The band gap, ionisation energy and mean nearest-neighbour distance of 15 films with (100) faces that contain antimony have been calculated with r2SCAN, using the unnamed code. The results are collected in the following table.

\begin{tabular}{lrrrrr}
\hline
crystal & crystal structure & film & band gap (eV) & ionisation energy (eV) & mean nearest-neighbour distance (Å) \\
\hline
VSbO4(100) & I-4m2 & 3.9 Å & 2.7 & 7.031 & 1.7941 \\
Sr2GaSbO6(100) & I4/m & 5.5 Å & 2.5 & 5.443 & 1.9914 \\
Li3SbO4(100) & I4/mmm & 10.4 Å & 2.4 & 6.019 & 1.9716 \\
MgSb2O6(100) & P4\_2/mnm & 4.7 Å & 2.4 & 8.412 & 1.9257 \\
KAgSb2S4(100) & C2 & 6.8 Å & 1.9 & 4.988 & 2.5327 \\
In5Sb2P3(100) & Imm2 & 4.3 Å & 1.8 & 5.373 & 2.5576 \\
GaInSb2(100) & Pmn2\_1 & 4.5 Å & 1.3 & 5.050 & 2.6617 \\
Ga6Sb2AsP3(100) & C2 & 12.3 Å & 1.1 & 5.101 & 2.4108 \\
Al2Ga3Sb4As(100) & Imm2 & 4.3 Å & 1.1 & 5.150 & 2.5512 \\
Al4GaSb5(100) & Imm2 & 8.7 Å & 1.0 & 5.039 & 2.6513 \\
GaIn4Sb5(100) & I-4m2 & 4.6 Å & 1.0 & 4.974 & 2.7458 \\
Sr2MgSb2(100) & Cmc2\_1 & 9.5 Å & 0.9 & 3.770 & 2.9863 \\
PbSbS2Br(100) & C2/m & 20.5 Å & 0.9 & 5.185 & 2.6748 \\
CuSbS2(100) & Pnma & 9.0 Å & 0.4 & 5.103 & 2.3381 \\
CoSbS(100) & Pmn2\_1 & 3.6 Å & 0.3 & 4.947 & 2.2479 \\
\hline
\end{tabular}

A tendency is seen for the ionisation energy to rise with the band gap: a larger band gap mostly goes with a higher ionisation energy. Against the trend, a larger band gap is found for KAgSb2S4(100) than for PbSbS2Br(100) (1.9 eV and 0.9 eV), whereas the ionisation energy of KAgSb2S4(100) is lower: 4.988 eV, compared with 5.185 eV.

Among the crystals, 4 contain oxygen. Their mean band gap is 2.5 eV, against 1.1 eV for the remainder. The largest band gap in the table is found for VSbO4(100) (2.7 eV), the smallest for CoSbS(100) (0.3 eV).